Calculation of distance to the site's neighbours and change in volume per atom for point defects in crystals that contain tellurium

For 15 point defects in crystals that contain tellurium, the distance to the site's neighbours and change in volume per atom were calculated with CP2K at the LDA level. The results are given in the table.

| crystal | crystal structure | defect | mean distance to neighbours (Å) | change in volume (%) |
|---|---|---|---|---|
| GeBi2Sb2Te7 | P-3m1 | I-doped, cell of 36 atoms | 3.208 | 1.0 |
| GeSb2Te4 | R3m | Pb-doped, cell of 28 atoms | 3.120 | -0.1 |
| Bi3Te2S | P-3m1 | Sb-doped, cell of 36 atoms | 3.080 | -0.4 |
| Hg4Te3S | I-42m | I-doped, cell of 32 atoms | 3.057 | 3.6 |
| GeSb2Te3Se | Pm | I-doped, cell of 28 atoms | 3.008 | 2.4 |
| TiTe2 | CdI2 type | 25% Bi, −1.6% biaxial strain in the (0001) plane | 2.911 | 1.3 |
| Sn3Te2Se | P-3m1 | As-doped, cell of 24 atoms | 2.892 | -1.1 |
| GeSb2Te2Se2 | R3m | Ga-doped, cell of 28 atoms | 2.882 | -0.5 |
| Ge2As2Te5 | P-3m1 | 12.5% Si | 2.861 | -1.3 |
| Bi2Te2S | R-3m | Se-doped, cell of 35 atoms | 2.846 | -0.7 |
| Mo4Te3Se3S2 | P3m1 | Sb-doped, cell of 36 atoms | 2.771 | -0.6 |
| BiSbTe2Se | Pm | 12.5% P | 2.685 | -3.6 |
| Ga2TeSe | R3m | 14.3% Bi, −1.2% biaxial strain in the (0001) plane | 2.651 | -0.7 |
| SiTe2 | CdI2 type | Ni-doped, cell of 27 atoms | 2.585 | -1.9 |
| ZnCu2SiTe4 | I-42m | S-doped, cell of 32 atoms | 2.285 | -2.4 |

The extremes of the distance to the site's neighbours are given by I-doped GeBi2Sb2Te7 with 3.208 Å at the upper end and by S-doped ZnCu2SiTe4 with 2.285 Å at the lower end. Where the distance to the site's neighbours is larger, the change in volume per atom is mostly larger too. A departure from this tendency is seen for I-doped GeBi2Sb2Te7 and I-doped Hg4Te3S. Although the distance to the site's neighbours of I-doped GeBi2Sb2Te7 (3.208 Å) is larger than that of I-doped Hg4Te3S (3.057 Å), its change in volume per atom is smaller, at 1.0 % against 3.6 %. A further exception is observed for Pb-doped GeSb2Te4 and I-doped GeSb2Te3Se: the distance to the site's neighbours of Pb-doped GeSb2Te4 is larger (3.120 Å against 3.008 Å), but its change in volume per atom is smaller than that of I-doped GeSb2Te3Se (-0.1 % against 2.4 %). A pair with closely matching distances to the site's neighbours is formed by Sb-doped Bi3Te2S (3.080 Å) and I-doped Hg4Te3S (3.057 Å). Their changes in volume per atom are nevertheless clearly apart, at -0.4 % and 3.6 %. The 5 crystals that contain germanium have a mean distance to the site's neighbours of 3.016 Å, while the mean for the others is 2.776 Å.